**Calculated densities of states near the Fermi level for crystals that contain tantalum**

For 9 crystals that contain tantalum, the table gives the densities of states near the Fermi level. These values come from calculations with MS2, carried out in GPAW 26.7.0. The geometry of each crystal comes from an earlier relaxation with PBE. Unlike the other columns, the mean atomic mass needs no calculation beyond the chemical formula.

```
crystal    structure  DOS within 0.2 eV of the Fermi level (states/eV per atom)  mean atomic mass (u)
TaVMoSi6          P2                                                        0.4                    55
TaSnS8          P422                                                        0.2                    56
TaAlCoRu        P4mm                                                        0.6                    92
TaCoPtRu        P4mm                                                        0.9                   134
Ta2NbC3         Immm                                                        0.3                    82
Ta2Co3Mo3       Amm2                                                        1.2                   103
TaNbS8          P422                                                        0.2                    53
TaBrN           Cmmm                                                        0.4                    92
TaNbN2        P4/mmm                                                        0.4                    75
```

If we separate out the 3 crystals that contain cobalt, their mean density of states near the Fermi level is 0.9 states/eV per atom, against 0.3 states/eV per atom for the rest. As a rule, though not a strict one, the crystals with a higher density of states near the Fermi level are also those with a higher mean atomic mass. One exception is TaVMoSi6 compared with Ta2NbC3. Although the density of states near the Fermi level of TaVMoSi6 is higher, at 0.4 states/eV per atom against 0.3 states/eV per atom, its mean atomic mass of 55 u is lower than the 82 u of Ta2NbC3.